# Ionisation energy, surface energy, electron affinity and minimum direct gap of films that contain magnesium

The table lists the ionisation energy, surface energy, electron affinity and minimum direct gap of 8 films that contain magnesium, calculated with r2SCAN in VASP.

```
crystal,crystal structure,film,ionisation energy (eV),surface energy (J/m²),electron affinity (eV),minimum direct gap (eV)
MgSiO3(0001),R-3,9.1 Å,5.204,1.3,0.6,4.7
Cs2MgCdBr6(10-10),P-3m1,6.6 Å,6.075,0.1,1.9,4.2
Mg2Ge3O8(100),C2/m,4.9 Å,5.409,1.0,1.5,3.9
MgZn2CdS4(010),Cm,9.8 Å,6.420,0.5,3.5,2.9
MgC2(001),I4/mmm,11.2 Å,7.033,1.1,4.4,2.9
MgZnO2(11-20),P3m1,4.9 Å,5.862,1.4,3.1,2.7
MgZnCd3Te5(11-20),R3m,4.5 Å,5.746,0.2,3.1,2.6
Mg2Si(111),antifluorite,7.3 Å,3.478,0.7,2.5,1.7
```

With 7.033 eV, MgC2(001) shows the highest ionisation energy of the crystals listed, whereas Mg2Si(111) shows the lowest ionisation energy, 3.478 eV. Crystals with a higher ionisation energy tend to have a larger electron affinity. Cs2MgCdBr6(10-10) and MgZnCd3Te5(11-20) depart from this tendency. Cs2MgCdBr6(10-10) has the higher ionisation energy (6.075 eV against 5.746 eV), yet its electron affinity (1.9 eV) is smaller than that of MgZnCd3Te5(11-20) (3.1 eV).